Table of band gap, formation energy and lattice parameter a for crystals of space group R3m that contain fluorine

In the table I have put together the band gap, formation energy and lattice parameter a of 15 crystals of space group R3m that contain fluorine. I calculated every value myself in VASP 6.6.1 at the PBE+D3(BJ) level.

| crystal | band gap (eV) | formation energy (eV/atom) | a (Å) |
|---|---|---|---|
| MoAsF | 1.07 | -0.8167 | 3.035 |
| NbSbF | 0.00 | -0.9938 | 3.049 |
| AgAsNF | 0.82 | -0.1629 | 3.054 |
| NaAsNF | 1.53 | -0.9612 | 3.125 |
| InAuNF | 0.00 | -0.0971 | 3.341 |
| InCuNF | 0.00 | -0.2993 | 3.370 |
| LiInNF | 0.90 | -1.1461 | 3.407 |
| InAgNF | 0.00 | -0.3704 | 3.419 |
| LuAuH2F2 | 0.00 | -1.5017 | 3.449 |
| LuAgH2F2 | 1.98 | -1.5757 | 3.536 |
| LiLuH2F2 | 3.97 | -2.0004 | 3.691 |
| NaLuH2F2 | 4.23 | -2.0343 | 3.748 |
| LiLaH2F2 | 2.56 | -2.0816 | 3.779 |
| LiYH2F2 | 3.48 | -1.9769 | 3.791 |
| LuAgPF | 0.44 | -1.5707 | 4.104 |

There is a rough trend in the table. The crystals with a higher formation energy usually have a smaller lattice parameter a. I noticed at least one case that does not fit. With -0.0971 eV/atom, the formation energy of InAuNF is higher than the -0.8167 eV/atom of MoAsF, but the lattice parameter a of InAuNF is larger, at 3.341 Å against 3.035 Å. At the top of the range for lattice parameter a is LuAgPF with 4.104 Å, and at the bottom is MoAsF with 3.035 Å.